Results for crystals that contain nitrogen, shear modulus, density, maximum zone-centre phonon frequency without LO shift and mean nearest-neighbour distance

All 10 crystals that contain nitrogen in the table were run through MACE with MACE-MPA-0 to obtain their shear modulus, density, maximum zone-centre phonon frequency without LO shift and mean nearest-neighbour distance.

```
crystal           shear modulus (GPa)  density (g/cm³)  max. phonon at Γ, no LO shift (cm⁻¹)  mean nearest-neighbour distance (Å)
Si3N4 (Fd-3m)                   275.8             3.91                                 939.5                                1.823
ZrTaNb2N4 (P3m1)                170.4             9.60                                 622.6                                2.219
Hf2NbC2N (P3m1)                 174.2            11.34                                 592.1                                2.263
Nb3CrMoN5 (P3m1)                137.2             7.98                                 591.5                                2.176
Ti2TaN3 (P-6m2)                 133.0             8.65                                 537.9                                2.169
Hf2NbCN2 (I4mm)                 142.1            11.62                                 536.8                                2.223
NbCrN2 (P3m1)                    57.6             6.29                                 535.4                                1.921
Zr2Hf4CN5 (Cm)                  151.0            11.34                                 526.3                                2.256
HfTiNbN3 (Imm2)                  90.5             9.24                                 524.7                                2.177
Ni3Sn2IN (R3m)                   20.9             7.57                                 477.5                                2.148
```

Si3N4 has the highest shear modulus of the set, 275.8 GPa, while the lowest shear modulus is that of Ni3Sn2IN, 20.9 GPa. There is a general tendency for a higher shear modulus to come with a higher maximum zone-centre phonon frequency without LO shift. Compared with Ti2TaN3, Zr2Hf4CN5 has a higher shear modulus, 151.0 GPa against 133.0 GPa, and nevertheless a lower maximum zone-centre phonon frequency without LO shift, 526.3 cm⁻¹ against 537.9 cm⁻¹.